Computed band gap, volume per atom and density of states near the Fermi level for crystals of space group P4/nmm

This table lists 6 crystals of space group P4/nmm with their band gap, volume per atom and density of states near the Fermi level. All values were calculated with PW91 in SIESTA.

| crystal | band gap (eV) | volume per atom (Å³) | DOS within 0.2 eV of the Fermi level (states/eV per atom) |
|---|---|---|---|
| PdSiGe | 0.0 | 17.1 | 0.4 |
| TiAg | 0.0 | 17.4 | 0.5 |
| TiCu | 0.0 | 14.3 | 0.6 |
| PdMoGe | 0.0 | 16.3 | 0.7 |
| CaMnBi2 | 0.0 | 27.7 | 0.7 |
| PdIrGe | 0.0 | 16.2 | 0.7 |

Of all entries, CaMnBi2 has the largest volume per atom (27.7 Å³) and TiCu the smallest (14.3 Å³). Between volume per atom and density of states near the Fermi level there is no evident trend across the listed crystals.